Calculated with r2SCAN in VASP 6.6.1, the lattice parameter a and band gap of 6 crystals of space group I4/mcm that contain bismuth are set out below.

```
crystal	a (Å)	band gap (eV)
AlBiO3	5.301	2.040
GaBiO3	5.425	1.761
ScBiO3	5.674	1.274
TlBiSe2	8.112	0.467
In5Bi3	8.405	0.000
WBi2	7.136	0.000
```

There is a general tendency for a larger band gap to be accompanied by a smaller lattice parameter a. One departure from the tendency involves TlBiSe2 and WBi2. Although TlBiSe2 has the larger band gap of the two, at 0.467 eV against 0.000 eV, its lattice parameter a of 8.112 Å is larger than the 7.136 Å of WBi2. Of the crystals listed, In5Bi3 has the largest lattice parameter a (8.405 Å) and AlBiO3 the smallest lattice parameter a (5.301 Å). For the 3 crystals that contain oxygen, the lattice parameter a averages 5.467 Å. The remaining entries average 7.884 Å.